### Calculated transverse speed of sound and lattice parameter a for crystals of space group P3_121

Using MACE with MACE-MPA-0, we calculated the transverse speed of sound and lattice parameter a of 9 crystals of space group P3_121. The table summarises these values.

| crystal | transverse speed of sound (km/s) | a (Å) |
|---|---|---|
| GaBiO4 | 0.9 | 5.2522 |
| HgO | 1.2 | 3.7646 |
| CdTe | 1.7 | 4.5649 |
| GaSbO4 | 1.7 | 5.2590 |
| NiPO4 | 2.4 | 5.1036 |
| GeO2 | 2.5 | 5.1088 |
| InNO4 | 3.1 | 4.4858 |
| SiO2 | 4.1 | 5.0181 |
| CaLi2SiO4 | 4.4 | 5.0268 |

For this set of crystals, the transverse speed of sound and the lattice parameter a vary without any clear link between them. The highest transverse speed of sound in the table belongs to CaLi2SiO4 (4.4 km/s). The lowest transverse speed of sound belongs to GaBiO4 (0.9 km/s).